## Crystals that contain aluminium: density and mean nearest-neighbour distance

Listed here are 16 crystals that contain aluminium with their density and mean nearest-neighbour distance, as calculated with MACE-MPA-0 in MACE 0.3.16. Mean atomic masses are taken from the formula of each crystal. They are not calculated results.

```
crystal	structure	mean atomic mass (u)	density (g/cm³)	mean nearest-neighbour distance (Å)
AlPt	P2_13	111	12.57	2.6128
Ta5Al2C3	R-3m	99	12.11	2.3113
AlCuRuW	Pmmm	94	10.92	2.6283
ZrAlFe4	Pmma	57	6.96	2.5099
La2AlCoO6	P4/mmm	46	6.74	2.0705
Zr4Al2SbP	Pm	71	6.12	2.6638
La2TiAlSe6	P4/mmm	83	5.70	2.6526
Ti2AlGa	Cmmm	48	5.04	2.8026
AlGaIn6Se8	Amm2	89	5.00	2.6498
AlIn3As4	Pmm2	84	4.98	2.5789
GaAl3N4	Pm-3m	26	4.91	2.0595
Al2CdTe4	I-4	97	4.71	2.6920
V2AlO4	spinel	28	4.29	1.8965
Al4Ga4P3N5	Pm	34	4.01	2.0156
CaAl2Ge2	P-3m1	48	3.65	2.6517
Al2CO	P-6m2	20	3.11	2.0140
```

The highest density in the table belongs to AlPt (12.57 g/cm³), the lowest to Al2CO (3.11 g/cm³). I see a general tendency for the mean atomic mass to be higher in crystals whose density is higher. The mean atomic mass of La2AlCoO6 is lower than that of Al2CdTe4 (46 u against 97 u), even though La2AlCoO6 has the higher density (6.74 g/cm³ against 4.71 g/cm³). Density is mean atomic mass over volume per atom. The volume per atom of Al2CdTe4 is 34.10 Å³, that of La2AlCoO6 is 11.32 Å³, and this difference more than makes up for the heavier atoms of Al2CdTe4. The density hardly differs between AlIn3As4 (4.98 g/cm³) and GaAl3N4 (4.91 g/cm³), yet the mean atomic mass does: 84 u against 26 u. Some of these crystals exist only on paper, and calculations like these do not show whether all of them can be made.